### Crystals of space group P-43m and their band gap and mean nearest-neighbour distance

So far, 19 crystals of space group P-43m have been calculated with WC in GPAW, and their band gap and mean nearest-neighbour distance are listed in the table. Unlike the other columns, the mean atomic mass comes from the formula and not from the calculations.

```
crystal,band gap (eV),mean atomic mass (u),mean nearest-neighbour distance (Å)
Ga4PN3,0.000,44,2.054
Ga4AsP3,1.185,56,2.389
AlIn3P4,1.180,62,2.443
Ga3AlAs4,0.682,67,2.460
Mg3ZnS4,2.831,33,2.380
Ga4As3P,0.631,67,2.420
GaB3Sb4,0.000,74,2.339
Si3C5,1.271,18,1.734
TaCu3S4,1.884,62,2.322
Al4PN3,0.000,23,1.995
Ga4Sb3As,0.000,90,2.560
InB3P4,0.000,34,2.090
Si3Sb4,0.000,82,2.617
AlIn3As4,0.184,84,2.534
In4SbP3,0.000,84,2.592
Si3Bi4,0.000,131,2.716
MgZn3S4,2.263,44,2.341
Ga4SbP3,0.379,62,2.425
In4PN3,0.000,67,2.230
```

Ranked by mean nearest-neighbour distance, Si3Bi4 stands at the top with 2.716 Å and Si3C5 at the bottom with 1.734 Å. Looking across the table, mean atomic mass and mean nearest-neighbour distance tend to rise together, although the trend is not strict. Against this trend, GaB3Sb4 has a higher mean atomic mass than AlIn3P4 (74 u and 62 u), but its mean nearest-neighbour distance of 2.339 Å is smaller than the 2.443 Å of AlIn3P4. Going down the group in Al4PN3 1.995 Å, Ga4PN3 2.054 Å, In4PN3 2.230 Å, the mean nearest-neighbour distance increases every time.